The defect formation energy and maximum shift of a host atom given here for 7 sodium interstitials are results of MACE-MPA-0 calculations run in MACE 0.3.16.

\begin{tabular}{lrrrr}
\hline
crystal & crystal structure & defect & defect formation energy (eV) & max. shift of a host atom (Å) \\
\hline
Na2S & Pnma & Na interstitial, cell of 25 atoms & 2.7 & 0.633 \\
NaLaNi4Si2 & P-6m2 & Na interstitial, cell of 33 atoms & -0.1 & 0.494 \\
NaLiNb2O6 & R3 & Na interstitial, cell of 41 atoms & -0.4 & 0.493 \\
Na2PdC2 & P-3m1 & Na interstitial, cell of 31 atoms & 0.1 & 0.434 \\
Na2PtC2 & P-3m1 & Na interstitial, cell of 31 atoms & 0.1 & 0.389 \\
NaS & P-62m & Na interstitial, cell of 37 atoms & 1.3 & 0.362 \\
Na2Te & antifluorite & Na interstitial, cell of 25 atoms & 1.5 & 0.145 \\
\hline
\end{tabular}

The maximum shift of a host atom and the defect formation energy appear unrelated across these crystals. The values of defect formation energy span from 2.7 eV for the Na interstitial in Na2S down to -0.4 eV for the Na interstitial in NaLiNb2O6. Only neutral defects are included. Atoms added or removed are exchanged with the pure elements.